## Crystals with the rock-salt structure, density, mean nearest-neighbour distance and minimum direct gap from calculation

Listed are 12 crystals with the rock-salt structure with their density, mean nearest-neighbour distance and minimum direct gap, as calculated with PW91 in SIESTA.

| crystal | density (g/cm³) | mean nearest-neighbour distance (Å) | minimum direct gap (eV) |
|---|---|---|---|
| KF | 2.446 | 2.702 | 6.053 |
| CsF | 4.545 | 3.028 | 5.698 |
| RbF | 3.718 | 2.857 | 5.647 |
| NaCl | 2.096 | 2.850 | 5.087 |
| LiBr | 3.405 | 2.767 | 4.913 |
| MgO | 3.419 | 2.139 | 4.282 |
| SrS | 3.567 | 3.031 | 3.072 |
| AgBr | 6.242 | 2.923 | 2.621 |
| BaSe | 4.858 | 3.331 | 2.600 |
| MgSe | 4.038 | 2.769 | 2.363 |
| MgTe | 4.653 | 3.004 | 2.032 |
| PbSe | 7.795 | 3.124 | 0.566 |

Of the crystals listed, BaSe has the largest mean nearest-neighbour distance (3.331 Å) and MgO the smallest mean nearest-neighbour distance (2.139 Å). A higher density tends to go with a larger mean nearest-neighbour distance. The tendency does not hold for MgO and NaCl: the density of MgO is higher (3.419 g/cm³ against 2.096 g/cm³), while its mean nearest-neighbour distance is smaller (2.139 Å against 2.850 Å). The comparison of AgBr with SrS also runs counter to the tendency. The density of AgBr is higher (6.242 g/cm³ against 3.567 g/cm³), while its mean nearest-neighbour distance (2.923 Å) is smaller than that of SrS (3.031 Å).